### Computed ionisation energy, electron affinity and band gap for a set of films with (11-20) faces

Listed below are 13 films with (11-20) faces and their ionisation energy, electron affinity and band gap, each computed in VASP with r2SCAN. All structures were relaxed beforehand with PBEsol, and these geometries were kept for the present calculations.

| crystal | crystal structure | film | ionisation energy (eV) | electron affinity (eV) | band gap (eV) |
|---|---|---|---|---|---|
| Mg3P2(11-20) | P-3m1 | 10.3 Å | 4.536 | 3.225 | 1.3 |
| Ge7C(11-20) | P3m1 | 9.5 Å | 4.652 | 4.451 | 0.2 |
| B2PN(11-20) | R3m | 8.7 Å | 4.951 | 4.463 | 0.5 |
| Ga2In2SbAs3(11-20) | R3m | 4.2 Å | 5.290 | 3.632 | 1.7 |
| Ga4InP5(11-20) | R3m | 5.9 Å | 5.562 | 4.901 | 0.7 |
| Al2AsP(11-20) | R3m | 15.8 Å | 5.761 | 4.382 | 1.4 |
| AlInAsP(11-20) | R3m | 4.1 Å | 5.779 | 3.611 | 2.2 |
| Al4AsP3(11-20) | R3m | 9.8 Å | 5.851 | 4.661 | 1.2 |
| CdO(11-20) | wurtzite | 5.4 Å | 5.952 | 4.773 | 1.2 |
| Al2PN(11-20) | R3m | 3.4 Å | 6.137 | 2.994 | 3.1 |
| CdS(11-20) | wurtzite | 8.2 Å | 6.383 | 4.040 | 2.3 |
| BN(11-20) | wurtzite | 7.6 Å | 6.879 | 2.324 | 4.6 |
| TiTl2F6(11-20) | P-3m1 | 5.9 Å | 7.876 | 3.656 | 4.2 |

In general, the electron affinity is smaller where the band gap is larger. Compare CdS(11-20) and Mg3P2(11-20): the band gap is larger for CdS(11-20) (2.3 eV against 1.3 eV), whereas the electron affinity of CdS(11-20) is larger (4.040 eV against 3.225 eV). This does not follow the tendency. The 3 crystals that contain nitrogen have a mean electron affinity of 3.260 eV, against 4.133 eV for the rest.